A table of distance to the site's neighbours and substitution energy for point defects in crystals that contain sulfur

Here we have 7 point defects in crystals that contain sulfur. For each one the table gives the distance to the site's neighbours and substitution energy. These are calculated values, from PBE runs in VASP 6.6.1.

```
crystal	crystal structure	defect	mean distance to neighbours (Å)	substitution energy (eV)
Pb2SeS	R-3m	Cl-doped, cell of 28 atoms	3.214	-0.254
HfSeS	R3m	Br-doped, cell of 24 atoms	2.808	-0.129
Mg2ZnCdS4	I-42m	Cu-doped, +1.2% biaxial strain in the (001) plane, cell of 32 atoms	2.334	1.957
Hf2S	P6_3/mmc	Se-doped, cell of 24 atoms	2.699	0.776
Cd3SeS2	P3m1	As-doped, cell of 36 atoms	2.608	1.930
Ag3AsS4	P-43m	Ge-doped, cell of 32 atoms	2.262	-0.932
ZnHgTeS	Pmm2	Al-doped, cell of 32 atoms	2.493	0.063
```

Look at the substitution energy and distance to the site's neighbours columns side by side. No clear trend appears in this set. In this set, Cu-doped Mg2ZnCdS4 has the highest substitution energy: 1.957 eV. Ge-doped Ag3AsS4 lies at the other end, with −0.932 eV.

These are neutral defects. Their energies are given for atoms exchanged with the pure elements.